The following table contains calculated density and lattice parameter a for 7 crystals of space group P6_3/mmc that contain sulfur. All calculations used AM05 and were run in SIESTA.

| crystal | density (g/cm³) | a (Å) |
|---|---|---|
| Hf2S | 11.44 | 3.3407 |
| TaPbS2 | 8.79 | 3.3247 |
| NbPbS2 | 7.03 | 3.3414 |
| VPbS2 | 6.78 | 3.2399 |
| Zr2S | 6.01 | 3.3979 |
| PbSbS2 | 5.92 | 3.7480 |
| Ti2S | 4.54 | 3.1572 |

Within this set, the lattice parameter a shows no systematic dependence on the density. The lattice parameter a ranges from 3.1572 Å for Ti2S to 3.7480 Å for PbSbS2. The values VPbS2 3.2399 Å, NbPbS2 3.3414 Å, TaPbS2 3.3247 Å show that the lattice parameter a changes non-monotonically as the varying element descends its group.